## A data brief on films that contain silicon: density of states near the Fermi level and surface energy

The density of states near the Fermi level and surface energy shown for the following 9 films that contain silicon were obtained by calculation, with PBEsol as the method and GPAW 26.7.0 with local orbitals as the code.

```
crystal         crystal structure    film  DOS within 0.2 eV of the Fermi level (states/eV per atom)  surface energy (J/m²)
Si3GeC2(11-20)               P3m1   9.8 Å                                                      0.070                  0.853
SiP2(001)                    Pa-3   5.7 Å                                                      0.104                  0.693
Pt2SiGe(100)                 Pmma   9.8 Å                                                      0.185                  0.830
PdPtSi2(100)               Pmn2_1   7.1 Å                                                      0.378                  1.790
PtSi(001)                    Pnma   8.9 Å                                                      0.434                  1.822
ZrPtSi2(100)               Pmn2_1   4.1 Å                                                      0.485                  1.516
Rh3Si2(0001)                P-3m1  10.1 Å                                                      0.540                  1.988
MnCo2Si(110)              Heusler   7.9 Å                                                      0.691                  2.661
Ti2SiGe(010)                 C2/m   7.3 Å                                                      0.820                  1.752
```

At 0.820 states/eV per atom, the density of states near the Fermi level of Ti2SiGe(010) is the highest in the set. At the other end is Si3GeC2(11-20), with 0.070 states/eV per atom. Crystals with a higher density of states near the Fermi level tend to have a higher surface energy as well. Compare ZrPtSi2(100) with PdPtSi2(100): the density of states near the Fermi level is 0.485 states/eV per atom for ZrPtSi2(100) and 0.378 states/eV per atom for PdPtSi2(100), so ZrPtSi2(100) has the higher density of states near the Fermi level. Its surface energy, however, is lower, 1.516 J/m² against 1.790 J/m². The same kind of exception appears for Ti2SiGe(010) and PtSi(001). Of the two, Ti2SiGe(010) has the higher density of states near the Fermi level, 0.820 states/eV per atom against 0.434 states/eV per atom, but its surface energy is lower: 1.752 J/m² against 1.822 J/m² for PtSi(001).